The table lists the formation energy, band gap and volume per atom of 7 crystals that contain sulfur, calculated with PBEsol in VASP.

```
crystal,structure,formation energy (eV/atom),band gap (eV),volume per atom (Å³)
ZnIn4As4S,R3m,-0.26,0.000,26.62
Ba2CeCrS6,P4/mmm,-1.41,0.000,24.92
CoCu2SnS4,Fmm2,-0.34,0.000,18.62
Li2WGeS6,R3,-0.62,0.000,18.81
NaCu2SbS4,I-42m,-0.40,0.251,21.29
Cd6TeSe3S2,Cm,-0.54,0.557,27.93
K3SbS3,R3c,-0.97,2.549,29.11
```

Where the band gap is larger, the volume per atom is usually larger too. Compare NaCu2SbS4 with ZnIn4As4S: the band gap is 0.251 eV against 0.000 eV, while the volume per atom is 21.29 Å³ against 26.62 Å³, so NaCu2SbS4 has the smaller volume per atom despite the larger band gap. The volume per atom ranges from 18.62 Å³ for CoCu2SnS4 to 29.11 Å³ for K3SbS3.